# Results for bismuth-doped crystals: change in volume per atom and distance to the site's neighbours

The following table gives the change in volume per atom and distance to the site's neighbours of 9 bismuth-doped crystals. Every value in it was calculated with PET-OMAD-S in UPET 0.3.1.

| crystal | crystal structure | defect | change in volume (%) | mean distance to neighbours (Å) |
|---|---|---|---|---|
| SnPb3Te3Se | P4/mmm | Bi-doped, cell of 32 atoms | 0.87 | 3.183 |
| Sc5Pb3 | P6_3/mcm | Bi-doped, cell of 32 atoms | −0.03 | 3.175 |
| Te | P3_221 | Bi-doped, cell of 27 atoms | 0.13 | 3.064 |
| Sb4Te5Se | P1 | Bi-doped, cell of 40 atoms | −0.08 | 3.025 |
| PdSe | P4_2/m | Bi-doped, cell of 32 atoms | 2.42 | 2.802 |
| Si2Ge3Sn | P3m1 | Bi-doped, cell of 24 atoms | 3.92 | 2.739 |
| ZnS | R3m | Bi-doped, cell of 30 atoms | 3.83 | 2.688 |
| SiGe | wurtzite | Bi-doped, cell of 48 atoms | 1.56 | 2.645 |
| Si3Ge2C | P3m1 | Bi-doped, cell of 24 atoms | 3.50 | 2.568 |

At one end of the range in change in volume per atom stands Bi-doped Si2Ge3Sn with 3.92 %, at the other Bi-doped Sb4Te5Se with −0.08 %. On the whole, crystals with a larger change in volume per atom have a smaller distance to the site's neighbours, though the rule is not strict. Not every pair fits. For Bi-doped SnPb3Te3Se and Bi-doped Sb4Te5Se the change in volume per atom is 0.87 % and −0.08 %, the distance to the site's neighbours 3.183 Å and 3.025 Å, so Bi-doped SnPb3Te3Se has the larger distance to the site's neighbours in spite of its larger change in volume per atom. The 3 crystals that contain tellurium have a mean change in volume per atom of 0.31 %, the others one of 2.53 %.